**The density, formation energy and mean nearest-neighbour distance of crystals that contain rhodium**

In this table you will find 13 crystals that contain rhodium. I computed their density, formation energy and mean nearest-neighbour distance with PBEsol, running VASP. Unlike the other values, the mean atomic mass follows from the chemical formula and not from the calculations.

| crystal | density (g/cm³) | formation energy (eV/atom) | mean atomic mass (u) | mean nearest-neighbour distance (Å) |
|---|---|---|---|---|
| Cu3AgRh2 (Pm) | 10.7 | 0.10 | 84.05 | 2.5768 |
| NaPtRhBi (F-43m) | 12.5 | 0.04 | 132.49 | 2.8412 |
| Ni2Pt2RhRu (C2) | 15.1 | 0.02 | 118.59 | 2.6017 |
| Fe2PtRhB4 (Pm) | 10.6 | -0.27 | 56.62 | 2.0195 |
| TiCoRhRu (Pmmm) | 10.0 | -0.36 | 77.69 | 2.6062 |
| LiIn2Rh (Heusler) | 8.5 | -0.44 | 84.87 | 2.7829 |
| NbRh3 (Cu3Au type) | 11.7 | -0.55 | 100.41 | 2.7181 |
| Rh2P (Pnma) | 10.1 | -0.69 | 78.93 | 2.2852 |
| Al8CoNi4Rh (P2/m) | 5.5 | -0.69 | 43.75 | 2.4217 |
| AlRh (NiAs type) | 7.8 | -0.73 | 64.95 | 2.5593 |
| Al4CoNi2Rh (Fmm2) | 6.7 | -0.74 | 48.39 | 2.4725 |
| Al6CoPtRh4 (P4/mmm) | 8.8 | -0.98 | 68.96 | 2.5549 |
| NbRhIr2O8 (Imm2) | 9.0 | -1.39 | 59.02 | 1.9663 |

Broadly, I see mean atomic mass and density rising and falling together here, in the sense that a higher mean atomic mass tends to come with a higher density. Compare LiIn2Rh and Fe2PtRhB4. The mean atomic mass is 84.87 u for LiIn2Rh and 56.62 u for Fe2PtRhB4, the density 8.5 g/cm³ and 10.6 g/cm³. Here the crystal with the higher mean atomic mass has the lower density, contrary to the trend. Although the atoms of LiIn2Rh are heavier, it is less dense than Fe2PtRhB4. The reason is that they take up more room, 16.59 Å³ per atom against 8.90 Å³. If I average the density over the 4 crystals that contain aluminium, I get 7.2 g/cm³. For the rest the mean is 10.9 g/cm³.